# Computed substitution energy and change in volume per atom for a set of point defects in crystals that contain silver

The following table holds the substitution energy and change in volume per atom of 7 point defects in crystals that contain silver. The values come from calculations in the unnamed plane-wave code with r2SCAN+D4.

| crystal | crystal structure | defect | substitution energy (eV) | change in volume (%) |
|---|---|---|---|---|
| Ag3SO4F | P-43m | Na-doped, cell of 36 atoms | -3.46 | -0.740 |
| Ag3AsS4 | Pmn2_1 | Se-doped, cell of 32 atoms | 0.24 | 0.722 |
| Al2CuAgTe4 | I-4 | P-doped, cell of 32 atoms | 0.81 | -2.259 |
| CdCuAgSiTe4 | I-4 | Au-doped, cell of 40 atoms | 1.12 | -0.947 |
| BaAgBi | P6_3/mmc | Rb-doped, cell of 24 atoms | 1.76 | 0.883 |
| InAgO2 | R-3m | Hg-doped, cell of 28 atoms | 4.84 | 1.213 |
| AlAgO2 | R-3m | Zn-doped, cell of 28 atoms | 5.66 | 1.297 |

Ordering the crystals by substitution energy shows that the change in volume per atom is generally larger where the substitution energy is higher. Compared with Na-doped Ag3SO4F, P-doped Al2CuAgTe4 has a higher substitution energy (0.81 eV against -3.46 eV) but a change in volume per atom that is smaller (-2.259 % against -0.740 %). This pair runs against the tendency. A further exception concerns Au-doped CdCuAgSiTe4 and Se-doped Ag3AsS4: Au-doped CdCuAgSiTe4 has the higher substitution energy (1.12 eV against 0.24 eV), yet its change in volume per atom is smaller (-0.947 % against 0.722 %). Defect energies are given for neutral defects, with atoms exchanged with the pure elements.